The table below gives the gap between filled and empty levels and maximum atomic spin moment for 9 point defects in crystals that contain oxygen, all of them calculated with r2SCANh in VASP 6.6.1. The structures used here had been relaxed with PBEsol in advance.

| crystal | crystal structure | defect | gap between filled and empty levels (eV) | max. spin moment of an atom (μB) |
|---|---|---|---|---|
| ZrHfO4 | I4_1/a | Ta-doped, cell of 24 atoms | 0.88 | 0.727 |
| LiCoO2 | R-3m | Zn-doped, cell of 28 atoms | 0.00 | 0.117 |
| Ta2O5 | Pmmn | 5% N | 0.88 | 0.563 |
| AlGaCu2O4 | P-3m1 | Cd-doped, −3% biaxial strain in the (0001) plane, cell of 32 atoms | 0.35 | 0.186 |
| Mg2SnO4 | spinel | V-doped, cell of 28 atoms | 0.68 | 0.933 |
| V2NiTe2O10 | P-1 | O vacancy (next to 1 Te and 2 V), cell of 29 atoms | 1.82 | 1.687 |
| ScNbGe2O8 | I-4 | Ge vacancy (site 1 of 2), cell of 23 atoms | 1.69 | 0.693 |
| Li3CrO4 | Pmn2_1 | 12.5% F | 1.40 | 1.827 |
| SiO2 | P3_121 | Cu interstitial, cell of 28 atoms | 1.37 | 0.236 |

The maximum atomic spin moment and the gap between filled and empty levels broadly go together in this table. A larger maximum atomic spin moment usually comes with a larger gap between filled and empty levels. This does not hold for V-doped Mg2SnO4 and the Cu interstitial in SiO2. Although V-doped Mg2SnO4 has the larger maximum atomic spin moment (0.933 μB against 0.236 μB), its gap between filled and empty levels (0.68 eV) is smaller than that of the Cu interstitial in SiO2 (1.37 eV). Of the crystals in the table, the O vacancy in V2NiTe2O10 has the largest gap between filled and empty levels, 1.82 eV, and Zn-doped LiCoO2 has the smallest, 0.00 eV.